The density of states near the Fermi level and substitution energy of point defects in crystals that contain antimony

The table below lists the density of states near the Fermi level and substitution energy of 17 point defects in crystals that contain antimony, calculated with PBEsol in VASP.

```json
[
  {"crystal": "GaInSb2", "crystal structure": "Cm", "defect": "Te-doped, +2% biaxial strain in the (11-20) plane, cell of 36 atoms", "DOS within 0.4 eV of the Fermi level (states/eV per atom)": 0.115, "substitution energy (eV)": -0.058},
  {"crystal": "K2AgBiSb2", "crystal structure": "P-4m2", "defect": "Hf-doped, cell of 24 atoms", "DOS within 0.4 eV of the Fermi level (states/eV per atom)": 0.130, "substitution energy (eV)": -1.548},
  {"crystal": "YSb", "crystal structure": "rock salt", "defect": "As-doped, cell of 32 atoms", "DOS within 0.4 eV of the Fermi level (states/eV per atom)": 0.166, "substitution energy (eV)": -0.569},
  {"crystal": "AlIn2SbP2", "crystal structure": "P3m1", "defect": "Te-doped, cell of 24 atoms", "DOS within 0.4 eV of the Fermi level (states/eV per atom)": 0.179, "substitution energy (eV)": 0.812},
  {"crystal": "MgAgSb", "crystal structure": "I-4m2", "defect": "S-doped, +1.2% biaxial strain in the (001) plane, cell of 24 atoms", "DOS within 0.4 eV of the Fermi level (states/eV per atom)": 0.184, "substitution energy (eV)": 0.255},
  {"crystal": "SrHfSb2", "crystal structure": "R-3m", "defect": "Si-doped, cell of 28 atoms", "DOS within 0.4 eV of the Fermi level (states/eV per atom)": 0.276, "substitution energy (eV)": 1.033},
  {"crystal": "CaSb2", "crystal structure": "Cmcm", "defect": "Pb-doped, cell of 24 atoms", "DOS within 0.4 eV of the Fermi level (states/eV per atom)": 0.311, "substitution energy (eV)": 0.333},
  {"crystal": "Sb", "crystal structure": "R-3m", "defect": "Cd-doped, cell of 32 atoms", "DOS within 0.4 eV of the Fermi level (states/eV per atom)": 0.322, "substitution energy (eV)": 0.418},
  {"crystal": "ZnNiSb", "crystal structure": "half-Heusler", "defect": "Ag-doped, cell of 24 atoms", "DOS within 0.4 eV of the Fermi level (states/eV per atom)": 0.341, "substitution energy (eV)": 1.098},
  {"crystal": "InSb", "crystal structure": "Cmcm", "defect": "S-doped, cell of 24 atoms", "DOS within 0.4 eV of the Fermi level (states/eV per atom)": 0.367, "substitution energy (eV)": -0.721},
  {"crystal": "Ag3AuPb3Sb", "crystal structure": "Pmm2", "defect": "Bi-doped, cell of 32 atoms", "DOS within 0.4 eV of the Fermi level (states/eV per atom)": 0.407, "substitution energy (eV)": 0.027},
  {"crystal": "Cu3SbSe4", "crystal structure": "I-42m", "defect": "Bi-doped, cell of 32 atoms", "DOS within 0.4 eV of the Fermi level (states/eV per atom)": 0.430, "substitution energy (eV)": 0.016},
  {"crystal": "PdSb", "crystal structure": "NiAs type", "defect": "Zn-doped, cell of 32 atoms", "DOS within 0.4 eV of the Fermi level (states/eV per atom)": 0.452, "substitution energy (eV)": 0.862},
  {"crystal": "MgZrSb2", "crystal structure": "R-3m", "defect": "S-doped, cell of 28 atoms", "DOS within 0.4 eV of the Fermi level (states/eV per atom)": 0.459, "substitution energy (eV)": -1.735},
  {"crystal": "SnSb", "crystal structure": "rock salt", "defect": "Mg-doped, cell of 32 atoms", "DOS within 0.4 eV of the Fermi level (states/eV per atom)": 0.480, "substitution energy (eV)": -0.193},
  {"crystal": "MnSb", "crystal structure": "NiAs type", "defect": "Cr-doped, cell of 32 atoms", "DOS within 0.4 eV of the Fermi level (states/eV per atom)": 0.808, "substitution energy (eV)": 0.252},
  {"crystal": "Sc6FeSb2", "crystal structure": "P-62m", "defect": "Ge-doped, cell of 27 atoms", "DOS within 0.4 eV of the Fermi level (states/eV per atom)": 0.970, "substitution energy (eV)": 0.354}
]
```

- The substitution energy is highest for Ag-doped ZnNiSb, where it reaches 1.098 eV, and lowest for S-doped MgZrSb2, where it comes to −1.735 eV.
- For these crystals, knowing the substitution energy tells us little about the density of states near the Fermi level, since the two are not clearly related here.
- Compare S-doped MgAgSb with Cr-doped MnSb: their substitution energy is almost the same, 0.255 eV against 0.252 eV, while their density of states near the Fermi level stands well apart, 0.184 states/eV per atom against 0.808 states/eV per atom.

All defects are taken to be neutral, and their energies are given for atoms exchanged with the pure elements.